**Mean nearest-neighbour distance and Poisson's ratio in a set of crystals of four elements**

This table covers 8 crystals of four elements. For each crystal it gives the mean nearest-neighbour distance and Poisson's ratio. The values come from calculations with r2SCAN, run in VASP.

| crystal | structure | mean nearest-neighbour distance (Å) | Poisson's ratio |
|---|---|---|---|
| GaAgHg2Se4 | I-42m | 2.52 | 0.367 |
| K2GeSnSb2 | P3m1 | 3.06 | 0.238 |
| Al2Ag2SO3 | C2 | 1.99 | 0.362 |
| InCuSeS | Pmm2 | 2.39 | 0.336 |
| Al2Ga2SbAs3 | Cmm2 | 2.49 | 0.244 |
| KLaHf2O6 | P4/mmm | 2.20 | 0.266 |
| K4NiPdAs4 | C2/m | 2.75 | 0.266 |
| Be2SiSnAs4 | I-4 | 2.32 | 0.214 |

Sorting these crystals by Poisson's ratio gives no clear pattern in the mean nearest-neighbour distance.